Crystals that contain silicon and their calculated density, elastic constant C44, formation energy and volume per atom

All density, elastic constant C44, formation energy and volume per atom values for the 15 crystals that contain silicon below were calculated in MACE 0.3.16 at the MACE-MPA-0+D3(BJ) level.

```
crystal             density (g/cm³)  C44 (GPa)  formation energy (eV/atom)  volume per atom (Å³)
Mg4SiSnO8 (F-43m)               4.2       99.8                     -2.7197                10.573
ScNbSi2O8 (I-4m2)               4.2       83.4                     -3.0478                10.657
YSiTe3 (P-31m)                  5.2        8.9                     -0.7449                32.027
ZrHfSiGeO8 (I-4m2)              6.0       84.2                     -3.0804                11.451
ScSiSe3 (R-3)                   4.4       15.8                     -1.1080                23.433
Zn4SiGeO8 (I-4)                 4.9       60.6                     -1.9622                11.989
LaNbSi2O8 (I-4m2)               4.8       50.8                     -2.9742                12.031
SiSn3Se8 (P-3m1)                5.7        7.8                     -0.3659                24.561
Zr2SiPbO8 (I-4)                 6.7       11.1                     -2.7563                11.331
SiBiTe3 (P-31m)                 6.5       16.3                     -0.1833                31.860
Mg4SiGeO8 (F-43m)               3.9      116.1                     -2.7899                 9.908
Hf2SiGeO8 (I-4)                 8.0       82.9                     -3.1195                10.094
Si4SnC5 (P3m1)                  4.2       99.8                     -0.0261                11.397
ZrSiGePbO8 (I-4)                6.8       56.2                     -2.3400                10.806
Sr2SiGeN4 (I-4)                 5.1       84.5                     -1.0511                13.503
```

There is a general tendency for the volume per atom to be smaller in crystals whose elastic constant C44 is higher. Sr2SiGeN4 and Zr2SiPbO8 go against this: Sr2SiGeN4 has the higher elastic constant C44 of the two (84.5 GPa against 11.1 GPa), yet its volume per atom is larger (13.503 Å³ against 11.331 Å³). Taken separately, the 6 crystals that contain germanium average 80.8 GPa in elastic constant C44, and the rest average 43.7 GPa.